Here we compare minimum direct gaps for 11 crystals of space group P4/mmm. The values come from calculations with r2SCAN, run in GPAW. Before these calculations, the crystal structures had been relaxed with another method, PBEsol. The mean atomic mass is not a calculated result. It follows from the formula.

\begin{tabular}{lrr}
\hline
crystal & mean atomic mass (u) & minimum direct gap (eV) \\
\hline
AgAu2N & 128.95 & 0.68 \\
CsPbBrCl2 & 98.18 & 1.92 \\
Cs2YAgBr6 & 94.20 & 2.40 \\
CsSnBrCl2 & 80.48 & 0.46 \\
Cs2TaNbO6 & 63.57 & 1.75 \\
Sr2HfSnO6 & 56.84 & 3.88 \\
Sc2BiClO4 & 49.79 & 2.72 \\
K2TaNbO6 & 44.80 & 2.42 \\
Sr2TiSnO6 & 43.78 & 2.81 \\
BaSrLi2F6 & 35.28 & 7.44 \\
Y2ScAlO6 & 34.57 & 3.11 \\
\hline
\end{tabular}

Of all the crystals here, BaSrLi2F6 has the largest minimum direct gap. Its value is 7.44 eV. The smallest minimum direct gap is that of CsSnBrCl2, 0.46 eV. Crystals with a higher mean atomic mass mostly have a smaller minimum direct gap. The trend is not strict. One exception is CsPbBrCl2 compared with CsSnBrCl2. The mean atomic mass of CsPbBrCl2 is higher (98.18 u against 80.48 u). Its minimum direct gap, 1.92 eV, is still larger than the 0.46 eV of CsSnBrCl2. Group the crystals by whether they contain strontium. There are 3 that do, with a mean minimum direct gap of 4.71 eV. The others have a mean of 1.93 eV.